### Overview of longitudinal speed of sound, shear modulus and volume per atom for crystals of 5 elements

Below are 11 crystals of 5 elements with their longitudinal speed of sound, shear modulus and volume per atom, as calculated in UPET 0.3.1 with PET-MAD-S 1.6.

```
crystal             longitudinal speed of sound (km/s)  shear modulus (GPa)  volume per atom (Å³)
Ta2WMoCN (P2/m)                                    5.3                 93.8                12.904
YSc4Al2InN8 (Cm)                                   7.2                 49.7                13.918
TaNbW2Si6Ge2 (Pc)                                  6.3                147.1                14.292
LuSbPNF2 (Pm)                                      3.8                 18.0                17.962
TaSi2Ge2PbC2 (P2)                                  4.6                 38.5                18.081
Al3Ga3SbAs3P2 (Cm)                                 5.4                 40.7                22.970
AlIn5SbAs3N2 (P1)                                  4.4                 31.0                23.295
Zn3CdHgPbSe6 (Cm)                                  3.2                 17.6                26.175
Al4In2Sb4AsP (Cm)                                  4.4                 26.7                28.474
AlGa2InBi2As2 (Pm)                                 3.8                 27.7                28.667
MgZnCdHgTe4 (Aem2)                                 3.3                 15.9                33.051
```

There is a rough trend that the volume per atom is smaller where the shear modulus is higher. The trend breaks for AlIn5SbAs3N2 and LuSbPNF2. AlIn5SbAs3N2 has a shear modulus of 31.0 GPa and LuSbPNF2 one of 18.0 GPa, yet the volume per atom is 23.295 Å³ for AlIn5SbAs3N2 and 17.962 Å³ for LuSbPNF2, so larger for AlIn5SbAs3N2. Likewise, AlGa2InBi2As2 has the higher shear modulus when set against Zn3CdHgPbSe6 (27.7 GPa and 17.6 GPa), yet its volume per atom is larger, with 28.667 Å³ for AlGa2InBi2As2 and 26.175 Å³ for Zn3CdHgPbSe6. In terms of volume per atom, Ta2WMoCN sits at the low end with 12.904 Å³ and MgZnCdHgTe4 at the high end with 33.051 Å³. The 3 crystals that contain tantalum have a mean volume per atom of 15.092 Å³, the others one of 24.314 Å³.